For 18 crystals that contain hafnium the calculated maximum zone-centre phonon frequency without LO shift, density and mean nearest-neighbour distance are given below. The calculations used SevenNet-0 and were run in SevenNet. Unlike the other columns, the mean atomic mass is taken from the formula rather than calculated.

| crystal | structure | max. phonon at Γ, no LO shift (cm⁻¹) | mean atomic mass (u) | density (g/cm³) | mean nearest-neighbour distance (Å) |
|---|---|---|---|---|---|
| HfTi3S8 | P-4m2 | 320.81 | 48 | 4.351 | 2.5030 |
| HfWO5 | Amm2 | 878.67 | 63 | 7.189 | 1.9296 |
| Hf5As5O2 | C2/m | 360.94 | 108 | 10.181 | 2.3849 |
| HfTi6N7 | C2/m | 576.02 | 40 | 6.726 | 2.1170 |
| HfNbO4 | P2_1/c | 611.28 | 56 | 7.393 | 2.0777 |
| SrHfAl2O6 | Imm2 | 761.88 | 42 | 6.559 | 1.9641 |
| Zr2HfSiO8 | I-4 | 791.56 | 43 | 6.530 | 1.8940 |
| HfVFe2 | Heusler | 173.75 | 85 | 10.268 | 2.6166 |
| HfMnCo | Imma | 237.50 | 97 | 11.553 | 2.5445 |
| HfTi2PbO6 | R32 | 580.86 | 58 | 7.982 | 2.0387 |
| HfSi2GeO8 | Pmmm | 924.83 | 36 | 6.234 | 1.8436 |
| MgHfO3 | I4/mcm | 901.63 | 50 | 6.663 | 2.1117 |
| BaHf2PbO6 | Pmm2 | 699.64 | 80 | 8.988 | 2.1993 |
| ZrHf5C2 | C2 | 621.19 | 126 | 11.062 | 2.2713 |
| ZrHfO4 | C2/m | 739.76 | 56 | 6.336 | 2.0770 |
| ZrHfN2 | P4/nmm | 457.23 | 74 | 10.299 | 2.2470 |
| La2HfCuS6 | Fm-3m | 487.12 | 71 | 5.404 | 2.5603 |
| HfTiMoN3 | Imm2 | 473.34 | 61 | 9.634 | 2.1537 |

Of all entries, HfSi2GeO8 shows the highest maximum zone-centre phonon frequency without LO shift (924.83 cm⁻¹) and HfVFe2 the lowest (173.75 cm⁻¹). There is a tendency for the mean nearest-neighbour distance to go down as the maximum zone-centre phonon frequency without LO shift goes up, with some exceptions. The tendency does not hold for MgHfO3 and SrHfAl2O6. Although MgHfO3 has the higher maximum zone-centre phonon frequency without LO shift, 901.63 cm⁻¹ compared with 761.88 cm⁻¹, its mean nearest-neighbour distance of 2.1117 Å is larger than the 1.9641 Å of SrHfAl2O6.